The density of states near the Fermi level and substitution energy of 17 point defects in crystals that contain nitrogen were calculated with PBEsol by means of VASP 6.6.1. The values are reported in the table below.

| crystal | crystal structure | defect | DOS within 0.4 eV of the Fermi level (states/eV per atom) | substitution energy (eV) |
|---|---|---|---|---|
| TaNbN | P3m1 | Se-doped, cell of 27 atoms | 0.48 | 4.9 |
| Ga6PN5 | P3m1 | Ge-doped, cell of 36 atoms | 0.10 | 3.6 |
| NbN | NiAs type | S-doped, cell of 36 atoms | 0.23 | 3.3 |
| Zr2N | P4_2/mnm | Se-doped, cell of 24 atoms | 0.49 | 3.1 |
| AlGa4P2N3 | R3m | Si-doped, cell of 30 atoms | 0.10 | 3.0 |
| In2PN | R3m | C-doped, cell of 28 atoms | 0.14 | 1.9 |
| HfTi2CN2 | I4/mmm | B-doped, cell of 30 atoms | 0.36 | 1.2 |
| Zr3CN | R3c | S-doped, cell of 30 atoms | 0.59 | 0.8 |
| Hf4CN3 | Pm-3m | B-doped, cell of 32 atoms | 0.26 | 0.7 |
| WMo3N4 | Fmm2 | C-doped, cell of 24 atoms | 0.50 | 0.1 |
| Ta5NbN6 | Pmm2 | O-doped, cell of 24 atoms | 0.14 | -0.4 |
| HfNbCN | R3m | Zr-doped, cell of 28 atoms | 0.30 | -1.0 |
| MoN | P6_3mc | O-doped, cell of 32 atoms | 0.38 | -1.0 |
| Ti2BrN | P-6m2 | O-doped, −1% biaxial strain in the (0001) plane, cell of 36 atoms | 0.60 | -1.6 |
| Zr2CN | Pmmm | O-doped, +3% biaxial strain in the (100) plane, cell of 32 atoms | 0.27 | -1.8 |
| Ti4C3N | Pm-3m | O-doped, cell of 32 atoms | 0.26 | -1.9 |
| NbMoN2 | P-6m2 | V-doped, cell of 36 atoms | 0.42 | -2.1 |

When the entries are compared, no systematic connection is found between the substitution energy and the density of states near the Fermi level.